# Crystals of space group I-4 that contain selenium: band gap, density and volume per atom

The values in the table are not measured but calculated: band gap, density and volume per atom for 14 crystals of space group I-4 that contain selenium, obtained with PBEsol in SIESTA. No calculation is needed for the mean atomic mass, which is determined by the formula alone.

| crystal | band gap (eV) | mean atomic mass (u) | density (g/cm³) | volume per atom (Å³) |
|---|---|---|---|---|
| LiGaSiSe4 | 2.46 | 60.09 | 4.074 | 24.5 |
| HgAl2Se4 | 1.59 | 81.49 | 5.244 | 25.8 |
| AlCu2BSe4 | 1.54 | 60.10 | 5.132 | 19.4 |
| GaCu2BSe4 | 0.99 | 65.44 | 5.551 | 19.6 |
| ZnIn2Se4 | 0.90 | 87.27 | 5.356 | 27.1 |
| InCu2BSe4 | 0.66 | 71.08 | 5.681 | 20.8 |
| Ga4SiGeSe2 | 0.64 | 67.19 | 4.680 | 23.8 |
| Ga2CuAgSe4 | 0.16 | 78.34 | 5.488 | 23.7 |
| GaInCu2Se4 | 0.00 | 78.44 | 5.604 | 23.2 |
| In2CuAgSe4 | 0.00 | 89.62 | 5.649 | 26.3 |
| AlCuHg2Se4 | 0.00 | 100.95 | 6.789 | 24.7 |
| ZnHg4Te4Se | 0.00 | 145.71 | 7.729 | 31.3 |
| CdHg4Te4Se | 0.00 | 150.41 | 7.661 | 32.6 |
| TlCu2BSe4 | 0.00 | 82.27 | 6.501 | 21.0 |

On the whole, the band gap decreases as the density increases. A case that runs against it is GaCu2BSe4, whose density of 5.551 g/cm³ exceeds the 4.680 g/cm³ of Ga4SiGeSe2, while its band gap of 0.99 eV is larger than the value for Ga4SiGeSe2, 0.64 eV. Comparing InCu2BSe4 with Ga2CuAgSe4 gives a further exception. With a density of 5.681 g/cm³, InCu2BSe4 lies above Ga2CuAgSe4 at 5.488 g/cm³, so InCu2BSe4 has the higher density. Even so, its band gap of 0.66 eV is larger than the 0.16 eV found for Ga2CuAgSe4. Look at GaCu2BSe4 (density 5.551 g/cm³, band gap 0.99 eV) and GaInCu2Se4 (density 5.604 g/cm³, band gap 0.00 eV): close in the one, clearly apart in the other.

Calculated band gaps from PBEsol are generally smaller than measured band gaps.